## Drude plasma energy, Fermi velocity and product of resistivity and mean free path across crystals that contain ruthenium

Below are the Drude plasma energy, Fermi velocity and product of resistivity and mean free path of 7 crystals that contain ruthenium, all computed with PBE using Quantum ESPRESSO.

```
crystal	structure	Drude plasma energy (eV)	mean Fermi velocity (×10⁵ m/s)	resistivity × mean free path (×10⁻¹⁶ Ω m²)
IrRu2	Immm	9.165	5.64	4.26
IrRu	P-3m1	7.762	5.03	5.25
Al2NiRu	Heusler	4.813	4.39	13.01
RhRu	P-3m1	7.261	4.33	5.07
NbRuCN	P3m1	4.212	3.00	9.21
AlAgRhRu	F-43m	4.234	2.81	8.69
AlNiAgRu	F-43m	4.181	2.55	8.31
```

Where the Drude plasma energy is higher, the Fermi velocity is usually higher too. RhRu goes against this: its Drude plasma energy is higher than that of Al2NiRu (7.261 eV against 4.813 eV), yet its Fermi velocity is lower (4.33 ×10⁵ m/s against 4.39 ×10⁵ m/s). Of all entries, IrRu2 has the highest Fermi velocity (5.64 ×10⁵ m/s) and AlNiAgRu the lowest Fermi velocity (2.55 ×10⁵ m/s).

Calculations like these leave open whether all the crystals can be made. Some of them exist only on paper.